In a series of UPET 0.3.1 calculations with PET-OMat-S, the shear modulus and Poisson's ratio were determined for 16 crystals of space group P3m1 that contain nitrogen, and the table summarizes the outcome. The mean atomic mass listed for each crystal follows from its formula alone and does not come from the calculations.

| crystal | mean atomic mass (u) | shear modulus (GPa) | Poisson's ratio |
|---|---|---|---|
| SnPbSbN | 115 | 8.01 | 0.402 |
| GaInSbN | 80 | 18.02 | 0.370 |
| HfCrWN3 | 76 | 95.28 | 0.331 |
| W3Mo5N8 | 71 | 206.57 | 0.260 |
| HfMo2CN2 | 68 | 86.52 | 0.359 |
| Cr2W2PN3 | 68 | 160.87 | 0.223 |
| Zr4Ta2CN5 | 67 | 113.85 | 0.295 |
| ZrHfTiN3 | 60 | 143.38 | 0.254 |
| Cr2WMoN4 | 55 | 187.60 | 0.231 |
| ZrNb2MoN4 | 54 | 150.83 | 0.271 |
| Al4In4AsN7 | 46 | 55.11 | 0.307 |
| NbCrN2 | 43 | 38.51 | 0.408 |
| Y3Sc2GaN6 | 43 | 80.96 | 0.293 |
| Co2NCl | 42 | 29.24 | 0.346 |
| TiCrN | 38 | 88.08 | 0.302 |
| Ti2VCN2 | 31 | 156.09 | 0.254 |

The shear modulus spans a range from 8.01 GPa for SnPbSbN up to 206.57 GPa for W3Mo5N8. A general tendency emerges from the data, in that a lower shear modulus is usually found in crystals with a higher Poisson's ratio. One pair that departs from this trend is HfCrWN3 and Y3Sc2GaN6. Although the Poisson's ratio of HfCrWN3 is higher (0.331 compared with 0.293), its shear modulus of 95.28 GPa is higher than the 80.96 GPa found for Y3Sc2GaN6.